## A table of Young's modulus, minimum direct gap and bulk modulus for crystals that contain gallium

Consider the 14 crystals that contain gallium in the table below, whose Young's modulus, minimum direct gap and bulk modulus have been obtained from PBEsol calculations run in the unnamed code.

| crystal | structure | Young's modulus (GPa) | minimum direct gap (eV) | bulk modulus (GPa) |
|---|---|---|---|---|
| Sc3Al3Ga5BN12 | P31m | 183.73 | 2.306 | 182 |
| Ga3AsP2 | Imm2 | 123.35 | 1.288 | 80 |
| Zn2GaNO2 | Cmc2_1 | 153.12 | 1.086 | 154 |
| LaAl2GaO6 | R3 | 233.72 | 4.018 | 189 |
| ScGaN2 | P3m1 | 162.61 | 2.273 | 160 |
| LiGaO2 | Pna2_1 | 119.46 | 3.265 | 90 |
| Ga2InN3 | P6_3mc | 207.47 | 0.561 | 164 |
| Ga7AsP6 | Cm | 128.15 | 1.552 | 83 |
| Al2GaIn3N6 | Cm | 189.78 | 0.645 | 159 |
| AlGa3In2N6 | P3m1 | 207.02 | 0.466 | 166 |
| AlGaAg2O4 | R-3m | 150.83 | 2.272 | 163 |
| AlGaInP3 | C222_1 | 106.91 | 1.478 | 79 |
| AlGa2In3N6 | P31m | 188.48 | 0.563 | 157 |
| Ga2SiS | I-42d | 93.74 | 1.362 | 67 |

As a rule, though not without exceptions, a higher bulk modulus goes together with a higher Young's modulus in this table. One exception is AlGaAg2O4 compared with AlGa2In3N6. Its bulk modulus of 163 GPa exceeds the 157 GPa of AlGa2In3N6, while its Young's modulus of 150.83 GPa is lower than the 188.48 GPa of AlGa2In3N6.